## A table of films that contain ruthenium: density of states near the Fermi level and work function

For each of 7 films that contain ruthenium, the table gives the density of states near the Fermi level and work function, computed with PBEsol using the VASP code. Each structure had first been relaxed with LDA, a separate method from that used for the calculations themselves.

| crystal | crystal structure | film | DOS within 0.2 eV of the Fermi level (states/eV per atom) | work function (eV) |
|---|---|---|---|---|
| Al2Ru(110) | antifluorite | 10.2 Å | 0.450 | 4.488 |
| ScRuGe(10-10) | P-62m | 17.8 Å | 0.493 | 4.006 |
| ZrAlRu2(110) | – | 8 Å, Zr at the surface | 0.746 | 4.422 |
| TiAlRu2(110) | – | 8 Å, Ti at the surface | 0.804 | 4.869 |
| AlRu(110) | – | 8 Å, Al at the surface | 0.869 | 4.758 |
| AlGaRu2(110) | – | 8 Å, Ga at the surface | 0.929 | 4.726 |
| RhRu2(001) | C2/c | 6.4 Å | 1.436 | 5.204 |

For density of states near the Fermi level, RhRu2(001) sits at the upper end of the table with 1.436 states/eV per atom and Al2Ru(110) at the lower end with 0.450 states/eV per atom. Where the work function is larger, the density of states near the Fermi level is usually higher as well. The comparison of TiAlRu2(110) with AlGaRu2(110) goes against the trend. With 4.869 eV to 4.726 eV, TiAlRu2(110) has the larger work function, but with 0.804 states/eV per atom to 0.929 states/eV per atom, its density of states near the Fermi level is the lower of the two.